For 7 films with (10-10) faces, the table gives the surface energy and maximum atomic spin moment as calculated with r2SCAN. The calculations were run in VASP.

\begin{tabular}{lrrrr}
\hline
crystal & crystal structure & film & surface energy (J/m²) & max. spin moment of an atom (μB) \\
\hline
FeCo8Ni3(10-10) & P-31m & 7.4 Å & 2.568 & 2.803 \\
CrAg2O2(10-10) & P-3m1 & 5.0 Å & 1.204 & 2.698 \\
CoCuSn2(10-10) & P-3m1 & 3.4 Å & 0.924 & 1.886 \\
FePdTe2(10-10) & P-3m1 & 10.3 Å & 0.443 & 3.279 \\
MoBiF6(10-10) & R-3 & 4.9 Å & 0.303 & 2.571 \\
Cs2ScCoBr6(10-10) & P-3m1 & 19.7 Å & 0.117 & 1.981 \\
RbFeCl3(10-10) & P6\_3/mmc & 12.2 Å & 0.110 & 3.592 \\
\hline
\end{tabular}

The maximum atomic spin moment ranges from 1.886 μB for CoCuSn2(10-10) to 3.592 μB for RbFeCl3(10-10). Comparing the maximum atomic spin moment with the surface energy, there is no clear relation between them for this set of crystals. The 3 crystals that contain iron have a mean maximum atomic spin moment of 3.225 μB, the others one of 2.284 μB.